### Table of calculated volume per atom and density: crystals of two elements

The table lists the volume per atom and density of 9 crystals of two elements, calculated with TASK in GPAW 26.7.0. Unlike the other columns, the mean atomic mass requires no calculation beyond the formula.

| crystal | structure | mean atomic mass (u) | volume per atom (Å³) | density (g/cm³) |
|---|---|---|---|---|
| MgB2 | P6/mmm | 15 | 10.4 | 2.45 |
| SiC | P6_3mc | 20 | 10.7 | 3.11 |
| AlN | wurtzite | 20 | 10.9 | 3.11 |
| ZnO | wurtzite | 41 | 12.6 | 5.37 |
| SnO2 | rutile | 50 | 12.6 | 6.64 |
| BaSi2 | CdI2 type | 64 | 28.5 | 3.76 |
| CdS | wurtzite | 72 | 27.7 | 4.33 |
| WC | WC type | 98 | 10.6 | 15.40 |
| AuSn | NiAs type | 158 | 24.1 | 10.89 |

WC has the highest density in the table, at 15.40 g/cm³, and MgB2 the lowest, at 2.45 g/cm³. In general, the mean atomic mass rises with the density, although not in every case. ZnO departs from this tendency: its density is higher than that of BaSi2 (5.37 g/cm³ against 3.76 g/cm³), yet its mean atomic mass is lower (41 u against 64 u). Although BaSi2 has the heavier atoms, it has the lower density. The reason is the volume per atom: 28.5 Å³ for BaSi2 against 12.6 Å³ for ZnO. The extra room more than offsets the extra mass. Likewise, SnO2 reaches a higher density than CdS, 6.64 g/cm³ compared with 4.33 g/cm³, while its mean atomic mass is lower, with 50 u for SnO2 and 72 u for CdS. The heavier atoms of CdS would on their own raise the density, but the volume per atom of CdS, 27.7 Å³, exceeds that of SnO2, 12.6 Å³, by enough to make CdS the less dense crystal.